**Table of net spin moment per atom, degree of spin polarisation near the Fermi level and density of states near the Fermi level: crystals that contain oxygen**

For 12 crystals that contain oxygen, the net spin moment per atom, degree of spin polarisation near the Fermi level and density of states near the Fermi level given here were computed at the AM05 level using Quantum ESPRESSO. The crystal structures used here had previously been relaxed with PBEsol. Of the quantities listed, the mean atomic mass is the one determined by the formula and not by the calculations.

| crystal | structure | net moment per atom (μB) | degree of spin polarisation (%) | mean atomic mass (u) | DOS within 0.2 eV of the Fermi level (states/eV per atom) |
|---|---|---|---|---|---|
| LaFeO3 | cubic perovskite | 0.54 | 62.65 | 49 | 0.48 |
| VO2 | P4_2/mnm | 0.32 | 80.17 | 28 | 0.51 |
| VO2 | rutile | 0.32 | 73.07 | 28 | 0.54 |
| BeCo3O4 | I-42m | 1.08 | 56.93 | 31 | 0.98 |
| YFeO3 | R-3c | 0.55 | 65.55 | 39 | 0.65 |
| CaRh2O6 | P-31m | 0.17 | 30.84 | 38 | 0.90 |
| FeHO2 | Pmn2_1 | 0.25 | 99.40 | 22 | 0.49 |
| FeRuBi2O6 | R3 | 0.38 | 39.18 | 67 | 0.58 |
| Fe2RuBiO6 | R3 | 0.10 | 82.53 | 52 | 0.52 |
| CaIr2O6 | P-31m | 0.21 | 53.59 | 58 | 0.77 |
| MoO2 | P4_2/mnm | 0.58 | 30.20 | 43 | 0.67 |
| CaCo2O6 | P-31m | 0.44 | 88.91 | 28 | 0.56 |

The net spin moments per atom range from 0.10 μB for Fe2RuBiO6 to 1.08 μB for BeCo3O4. No clear relation between the degree of spin polarisation near the Fermi level and the net spin moment per atom is apparent in this table. No consistent direction of the net spin moment per atom is seen down the group: CaCo2O6 0.44 μB, CaRh2O6 0.17 μB, CaIr2O6 0.21 μB.